Volume per atom and density of states near the Fermi level of crystals that contain tin

This table gives calculated values of the volume per atom and density of states near the Fermi level for 9 crystals that contain tin, obtained with PBEsol+SOC in VASP. Unlike the calculated properties, the mean atomic mass requires nothing beyond the formula.

```json
[
  {"crystal": "Ge3Sn", "structure": "P-4m2", "mean atomic mass (u)": 84, "volume per atom (Å³)": 25.946, "DOS within 0.2 eV of the Fermi level (states/eV per atom)": 0.06},
  {"crystal": "LuAuSn", "structure": "half-Heusler", "mean atomic mass (u)": 164, "volume per atom (Å³)": 23.395, "DOS within 0.2 eV of the Fermi level (states/eV per atom)": 0.08},
  {"crystal": "Ge3Sn", "structure": "P3m1", "mean atomic mass (u)": 84, "volume per atom (Å³)": 25.928, "DOS within 0.2 eV of the Fermi level (states/eV per atom)": 0.09},
  {"crystal": "Sn2C", "structure": "antifluorite", "mean atomic mass (u)": 83, "volume per atom (Å³)": 20.398, "DOS within 0.2 eV of the Fermi level (states/eV per atom)": 0.28},
  {"crystal": "MgAuSn", "structure": "half-Heusler", "mean atomic mass (u)": 113, "volume per atom (Å³)": 21.865, "DOS within 0.2 eV of the Fermi level (states/eV per atom)": 0.34},
  {"crystal": "PtSn", "structure": "NiAs type", "mean atomic mass (u)": 157, "volume per atom (Å³)": 20.001, "DOS within 0.2 eV of the Fermi level (states/eV per atom)": 0.37},
  {"crystal": "GeSn", "structure": "I-4m2", "mean atomic mass (u)": 96, "volume per atom (Å³)": 22.714, "DOS within 0.2 eV of the Fermi level (states/eV per atom)": 0.43},
  {"crystal": "Ni3Sn", "structure": "P6_3/mmc", "mean atomic mass (u)": 74, "volume per atom (Å³)": 12.440, "DOS within 0.2 eV of the Fermi level (states/eV per atom)": 0.58},
  {"crystal": "CoCuAgSn", "structure": "Pmmm", "mean atomic mass (u)": 87, "volume per atom (Å³)": 14.488, "DOS within 0.2 eV of the Fermi level (states/eV per atom)": 0.64}
]
```

In most of the table, where the density of states near the Fermi level is higher, the volume per atom is smaller. Compare GeSn (density of states near the Fermi level 0.43 states/eV per atom, volume per atom 22.714 Å³) with Sn2C (density of states near the Fermi level 0.28 states/eV per atom, volume per atom 20.398 Å³). The density of states near the Fermi level is higher for GeSn, but the volume per atom is larger, contrary to the tendency.